For 6 crystals of space group Fd-3m that contain sulfur, the following table gives the bulk modulus, elastic constant C11 and lattice parameter a as calculated with PET-MAD-S 1.6 in UPET.

| crystal | bulk modulus (GPa) | C11 (GPa) | a (Å) |
|---|---|---|---|
| SnS2 | 47 | 72.5 | 10.422 |
| HfS2 | 47 | 76.9 | 10.356 |
| TiS2 | 52 | 85.2 | 9.799 |
| CsW2S6 | 76 | 126.3 | 12.480 |
| Al3S4 | 83 | 114.7 | 10.063 |
| WS2 | 90 | 130.2 | 9.486 |

The bulk modulus and the elastic constant C11 largely go together: a higher bulk modulus usually comes with a higher elastic constant C11. An exception is Al3S4: its bulk modulus of 83 GPa is higher than that of CsW2S6 (76 GPa), while its elastic constant C11 of 114.7 GPa is lower than that of CsW2S6 (126.3 GPa).